The following table collects the mean nearest-neighbour distance, Young's modulus and Debye temperature for 10 crystals that contain tin. Every entry comes from a calculation with SevenNet-l3i5 in SevenNet 0.13.0.

| crystal | mean nearest-neighbour distance (Å) | Young's modulus (GPa) | elastic Debye temperature (K) |
|---|---|---|---|
| Cu2HgSnTe4 (Aem2) | 2.6575 | 37.6 | 157 |
| CdCu2SnTe4 (Ama2) | 2.6657 | 38.0 | 166 |
| SnS2 (Fd-3m) | 2.6007 | 51.0 | 252 |
| Sn4TeSe3 (Cmmm) | 3.0360 | 56.5 | 206 |
| MnRu5Sn6 (C2/m) | 2.6551 | 98.3 | 249 |
| La2SnPbO6 (R-3) | 2.2048 | 99.6 | 304 |
| Si9Sn (I-4m2) | 2.3992 | 103.6 | 449 |
| HfGe2SnO8 (I-4) | 1.8512 | 172.9 | 447 |
| CaHf4Zn2SnO12 (Immm) | 2.1156 | 200.5 | 446 |
| SiGe2SnO8 (P2) | 1.8614 | 286.9 | 673 |

The highest Young's modulus in the table belongs to SiGe2SnO8 (286.9 GPa). The lowest belongs to Cu2HgSnTe4 (37.6 GPa). In most rows, the Debye temperature is higher when the Young's modulus is higher. This is a tendency rather than a strict rule. Compare CaHf4Zn2SnO12 and Si9Sn. CaHf4Zn2SnO12 has the higher Young's modulus, 200.5 GPa against 103.6 GPa. But its Debye temperature, 446 K, is lower than the 449 K of Si9Sn. The 4 crystals that contain oxygen have a mean Young's modulus of 190.0 GPa. For the others, the mean is 64.2 GPa.